Calculated change in volume per atom and distance to the site's neighbours of point defects in crystals that contain germanium

For 12 point defects in crystals that contain germanium, the change in volume per atom and distance to the site's neighbours were computed with r2SCAN. The program used was the unnamed code. The table summarises the results.

```
crystal     crystal structure                      defect  change in volume (%)  mean distance to neighbours (Å)
Nb3Ge                   Pm-3n  Zr-doped, cell of 32 atoms                  0.79                            3.031
Nb5Ge3B              P6_3/mcm                    16.7% Sb                  2.46                            2.969
ZnGeSb2                 I-42d  Cd-doped, cell of 32 atoms                  1.35                            2.763
WSiGe                    Cmmm                    12.5% Sn                  2.10                            2.736
CdCu2GeTe4              I-42m                    12.5% Bi                  0.78                            2.705
SiGe3Sn2                 P3m1                    12.5% In                 −0.30                            2.603
Ge7Sn                    Amm2  Tl-doped, cell of 32 atoms                  0.28                            2.602
Ge5Sn3                     Pm                    16.7% Ga                 −2.98                            2.490
YCo2Ge2                I4/mmm  As-doped, cell of 25 atoms                 −0.11                            2.366
SiGe2Sn                 P-4m2                       25% B                 −4.81                            2.188
Ge3N4                  P6_3/m                    16.7% Ni                  0.25                            1.845
GeC                  wurtzite   P-doped, cell of 48 atoms                 −0.62                            1.839
```

The distance to the site's neighbours ranges from 1.839 Å for P-doped GeC to 3.031 Å for Zr-doped Nb3Ge. Broadly speaking, the distance to the site's neighbours increases with the change in volume per atom in this set, so that a larger change in volume per atom generally means a larger distance to the site's neighbours. The tendency does not hold for every pair. Compare Ge3N4 with 16.7% Ni and Ge5Sn3 with 16.7% Ga: Ge3N4 with 16.7% Ni has the larger change in volume per atom (0.25 % against −2.98 %), while its distance to the site's neighbours is smaller (1.845 Å against 2.490 Å). One more exception can be observed. Here WSiGe with 12.5% Sn shows a larger change in volume per atom than Zr-doped Nb3Ge, with 2.10 % against 0.79 %, while the distance to the site's neighbours of WSiGe with 12.5% Sn (2.736 Å) is smaller than that of Zr-doped Nb3Ge (3.031 Å).